Densities of states near the Fermi level for a set of crystals that contain cobalt

We calculated the densities of states near the Fermi level of 9 crystals that contain cobalt with r2SCAN, using VASP. The results are given in the table. The crystal structures had been relaxed beforehand with PBEsol. The mean atomic mass needs no calculation. It follows from the formula.

| crystal | structure | mean atomic mass (u) | DOS within 0.2 eV of the Fermi level (states/eV per atom) |
|---|---|---|---|
| CoSi2 | fluorite | 38.37 | 0.3 |
| Al2CoCu3 | P4mm | 50.59 | 0.4 |
| CoNiB2 | P2_1/m | 34.81 | 0.4 |
| AlCoCu | Fmmm | 49.82 | 0.6 |
| Al5Co3 | Pm | 38.96 | 0.6 |
| FeCo6Sb | P4/mmm | 66.40 | 0.8 |
| Co4N | P-43m | 49.95 | 0.9 |
| ScZrCo4 | F-43m | 61.99 | 1.0 |
| ScCo5 | P6/mmm | 56.60 | 1.1 |

Where the mean atomic mass is higher, the density of states near the Fermi level is usually higher too. Al2CoCu3 and AlCoCu go against this tendency. The mean atomic mass of Al2CoCu3 is higher (50.59 u against 49.82 u), yet its density of states near the Fermi level is lower (0.4 states/eV per atom against 0.6 states/eV per atom). With almost equal mean atomic masses (50.59 u and 49.95 u), Al2CoCu3 and Co4N still differ in density of states near the Fermi level: 0.4 states/eV per atom against 0.9 states/eV per atom. ScCo5 has the highest density of states near the Fermi level, at 1.1 states/eV per atom, and CoSi2 the lowest, at 0.3 states/eV per atom.